### The volume per atom and minimum direct gap of crystals that contain sulfur

Listed below are 7 crystals that contain sulfur together with their volume per atom and minimum direct gap, as calculated with BLYP using SIESTA 5.4.2. Unlike the other columns, the mean atomic mass is obtained from the formula rather than from the calculations.

| crystal | structure | volume per atom (Å³) | mean atomic mass (u) | minimum direct gap (eV) |
|---|---|---|---|---|
| ZnPbSeS | R3m | 28.2 | 95.90 | 1.4 |
| Mg2SeS | P3m1 | 26.2 | 39.91 | 2.8 |
| MgCdS2 | P3m1 | 26.0 | 50.21 | 1.8 |
| Zr4SeS7 | R3m | 25.6 | 55.69 | 0.4 |
| Hf4SeS7 | R3m | 24.9 | 84.78 | 0.6 |
| Be4CdS5 | R3m | 16.9 | 30.88 | 1.7 |
| ZnSO4 | Pnma | 12.1 | 26.91 | 3.8 |

The largest minimum direct gap in the table belongs to ZnSO4 (3.8 eV), the smallest to Zr4SeS7 (0.4 eV). A crystal with a higher mean atomic mass usually has a smaller minimum direct gap, with some exceptions.

ZnPbSeS and Zr4SeS7 run against this tendency. ZnPbSeS has the higher mean atomic mass of the two (95.90 u and 55.69 u), while its minimum direct gap is larger (1.4 eV and 0.4 eV). Averaged over the 4 crystals that contain selenium, the minimum direct gap is 1.3 eV. For the remaining crystals the mean is 2.4 eV.